**Films with (110) faces: mean nearest-neighbour distance and surface energy**

Below are mean nearest-neighbour distance and surface energy for 7 films with (110) faces. The values come from PET-OMat-S calculations run in UPET.

| crystal | crystal structure | film | mean nearest-neighbour distance (Å) | surface energy (J/m²) |
|---|---|---|---|---|
| KTlI2(110) | P4/mmm | 15.3 Å | 3.619 | 0.090 |
| NiRu3(110) | Pmmm | 6.5 Å | 2.558 | 2.270 |
| InP(110) | zinc blende | 8.3 Å | 2.557 | 0.575 |
| Fe5Ni4Pt(110) | P4/mmm | 5.4 Å | 2.484 | 2.337 |
| AlFeCo2(110) | Heusler | 4.0 Å | 2.382 | 2.228 |
| ZrTiN2(110) | P4/mmm | 4.4 Å | 2.119 | 1.127 |
| MgVO3(110) | Cmcm | 18.6 Å | 1.834 | 1.205 |

Sorting by mean nearest-neighbour distance does not bring out any clear order in surface energy. Similar mean nearest-neighbour distance does not mean similar surface energy. For NiRu3(110) and InP(110), the mean nearest-neighbour distance is 2.558 Å and 2.557 Å, the surface energy 2.270 J/m² and 0.575 J/m². Of all entries, Fe5Ni4Pt(110) shows the highest surface energy (2.337 J/m²) and KTlI2(110) the lowest (0.090 J/m²).